Shear modulus, Debye temperature and bulk modulus in crystals that contain vanadium

For 7 crystals that contain vanadium, the shear modulus, Debye temperature and bulk modulus were calculated with PBEsol using the unnamed code, and the results are collected in the following table. Unlike the other columns, the mean atomic mass is not calculated but is fixed by the chemical formula. Not all of these crystals are necessarily obtainable in practice, since calculations like these cannot show that, and some exist only on paper.

| crystal | structure | shear modulus (GPa) | elastic Debye temperature (K) | bulk modulus (GPa) | mean atomic mass (u) |
|---|---|---|---|---|---|
| NbVMn2O7 | Cm | 33 | 395.94 | 107.8 | 33.2 |
| VMoN2 | Pmm2 | 243 | 872.16 | 368.4 | 43.7 |
| TiV3Al2C2 | P3m1 | 134 | 757.87 | 173.8 | 34.8 |
| Ca3VO4 | Pm-3m | 88 | 674.86 | 130.5 | 29.4 |
| VW2Si6 | C2/m | 174 | 637.59 | 216.8 | 65.2 |
| V4Pd5 | I4/mmm | 50 | 317.63 | 215.1 | 81.8 |
| Lu2VAsO8 | I-4m2 | 60 | 429.74 | 146.0 | 50.3 |

A higher bulk modulus usually goes together with a higher shear modulus in this table. Not every pair follows this rule. With 215.1 GPa against 130.5 GPa, V4Pd5 has a higher bulk modulus than Ca3VO4, but its shear modulus is lower: 50 GPa compared with 88 GPa.